**Calculated maximum zone-centre phonon frequency without LO shift, minimum optical phonon frequency and longitudinal speed of sound of crystals that contain indium**

For 12 crystals that contain indium, the table gives the maximum zone-centre phonon frequency without LO shift, minimum optical phonon frequency and longitudinal speed of sound as obtained from PET-MAD-S 1.6 calculations carried out with UPET 0.3.1.

| crystal | max. phonon at Γ, no LO shift (cm⁻¹) | min. optical phonon at Γ (cm⁻¹) | longitudinal speed of sound (km/s) |
|---|---|---|---|
| VInSi2O8 (I-4m2) | 1073.8 | 126.10 | 8.334 |
| Y2Sc5InN8 (P4/mmm) | 625.4 | 121.41 | 8.227 |
| InSi2SbO8 (I-4m2) | 1022.5 | 127.87 | 7.848 |
| ScIn3N4 (Pm-3m) | 502.4 | 129.01 | 6.653 |
| YIn4N5 (R-3m) | 581.2 | 73.92 | 6.261 |
| Al3GaIn2P6 (Cm) | 429.5 | 60.73 | 5.997 |
| InBiN2 (P4/mmm) | 233.0 | −159.39 | 5.153 |
| InP (wurtzite) | 322.1 | 53.89 | 4.721 |
| In2MoB2 (Imm2) | 792.2 | 78.50 | 4.684 |
| GaInBSb3 (Imm2) | 495.0 | 46.52 | 4.119 |
| InBSb2 (R3m) | 541.3 | 50.85 | 3.900 |
| In2BiSbTe4 (C2/m) | 121.5 | 47.84 | 2.780 |

There is a general tendency in the table for the longitudinal speed of sound to be higher when the minimum optical phonon frequency is higher. An exception is found in InBSb2 and InBiN2, where the crystal with the higher minimum optical phonon frequency, InBSb2 (50.85 cm⁻¹ against −159.39 cm⁻¹), has the lower longitudinal speed of sound, 3.900 km/s against 5.153 km/s. Averaged over the 3 crystals that contain boron, the longitudinal speed of sound is 4.234 km/s. For the remaining crystals the mean is 6.219 km/s. Of the crystals listed, VInSi2O8 has the highest longitudinal speed of sound, 8.334 km/s, and In2BiSbTe4 the lowest, 2.780 km/s.

The phonon frequencies are collected in the table. Following common practice, an imaginary frequency is written with a negative sign, and its presence means that this form of the structure is not stable. A calculation of this kind does not establish that a crystal can be made, and some of the crystals considered here exist only on paper.